Surface energy and mean nearest-neighbour distance of films with (001) faces

The table below lists the surface energy and mean nearest-neighbour distance of 12 films with (001) faces, all calculated with CHGNet 0.3.0 in the chgnet package.

| crystal | crystal structure | film | surface energy (J/m²) | mean nearest-neighbour distance (Å) |
|---|---|---|---|---|
| MgTa2O6(001) | P4_2/mnm | 4.6 Å | 2.2 | 1.8725 |
| Nb(001) | bcc | 14.7 Å | 1.9 | 2.8473 |
| MoO2(001) | P4_2/mnm | 8.0 Å | 1.1 | 1.9618 |
| Cu(001) | fcc | 14.5 Å | 1.0 | 2.5424 |
| FeSi(001) | P2_13 | 8.8 Å | 0.9 | 2.2874 |
| ZnWO4(001) | P2/c | 12.3 Å | 0.8 | 1.8984 |
| NiSi(001) | P2_13 | 9.0 Å | 0.6 | 2.2950 |
| CrF2(001) | P2_1/c | 11.8 Å | 0.5 | 2.0216 |
| NaVO3(001) | C2/c | 11.2 Å | 0.3 | 1.8430 |
| GaMo4S8(001) | F-43m | 14.7 Å | 0.2 | 2.3341 |
| Sn(001) | fcc | 9.5 Å | 0.2 | 3.2593 |
| InN(001) | rock salt | 11.6 Å | 0.2 | 2.2761 |

As far as this table goes, surface energy and mean nearest-neighbour distance appear unrelated.